Density of states near the Fermi level and mean nearest-neighbour distance for crystals that contain tantalum

This table gives the density of states near the Fermi level and mean nearest-neighbour distance of 9 crystals that contain tantalum. The values come from AM05 calculations run in VASP.

\begin{tabular}{lrr}
\hline
crystal & DOS within 0.2 eV of the Fermi level (states/eV per atom) & mean nearest-neighbour distance (Å) \\
\hline
TaAs (P-62m) & 0.4 & 2.509 \\
Sr2ZrTaO6 (P4/mmm) & 0.2 & 2.193 \\
Ca2ZrTaO6 (P4/mmm) & 0.2 & 2.172 \\
TaAlNiRu (P4mm) & 0.8 & 2.572 \\
TiTaVSi6 (P2) & 0.3 & 2.508 \\
TaN (P-62m) & 0.1 & 2.075 \\
TaP (P-62m) & 0.4 & 2.414 \\
Ta3Mo5 (Pmmm) & 0.5 & 2.731 \\
TiTa (P4/mmm) & 1.6 & 2.754 \\
\hline
\end{tabular}

The largest value of the density of states near the Fermi level is 1.6 states/eV per atom, for TiTa. The smallest is 0.1 states/eV per atom, for TaN. Crystals with a higher density of states near the Fermi level mostly have a larger mean nearest-neighbour distance as well. This is a tendency, and exceptions occur. Against the trend, the mean nearest-neighbour distance of TaAlNiRu is smaller than that of Ta3Mo5, at 2.572 Å against 2.731 Å. This holds although the density of states near the Fermi level of TaAlNiRu is higher, at 0.8 states/eV per atom against 0.5 states/eV per atom.